# Crystals that contain silicon and their calculated band gaps

For 10 crystals that contain silicon, the band gaps were calculated with WC, using GPAW 26.7.0, and the results are collected in the table. Before these calculations, the crystal structures had been relaxed with PBE. Unlike the other columns, the mean atomic mass needs no calculation. It is fixed by the chemical formula.

| crystal | structure | band gap (eV) | mean atomic mass (u) |
|---|---|---|---|
| Y2Si2O7 | C2/m | 4.766 | 31.45 |
| ZnSiO3 | R-3 | 3.534 | 28.29 |
| SiGe3O8 | Cmmm | 1.798 | 31.16 |
| Si4Sn | Cm | 0.190 | 46.21 |
| Si5Ge3 | Pm | 0.155 | 44.79 |
| Pd3Pt3Si2Ge | P-6 | 0.000 | 114.81 |
| TiTa2NbSi8 | C222 | 0.000 | 60.61 |
| CoNiSi2 | P2_1 | 0.000 | 43.45 |
| Ni3PtSi4 | Pm | 0.000 | 60.44 |
| Zr4PdPt3Si4 | Pm | 0.000 | 97.41 |

With a mean atomic mass of 31.45 u for Y2Si2O7 and 31.16 u for SiGe3O8, the two crystals are almost alike in this respect, yet their band gap differs markedly, 4.766 eV compared with 1.798 eV. The mean atomic mass and the band gap move mostly in opposite directions: a higher mean atomic mass usually goes with a smaller band gap. Compare Si4Sn with CoNiSi2: although Si4Sn has the higher mean atomic mass, 46.21 u as opposed to 43.45 u, its band gap (0.190 eV) is larger than that of CoNiSi2 (0.000 eV).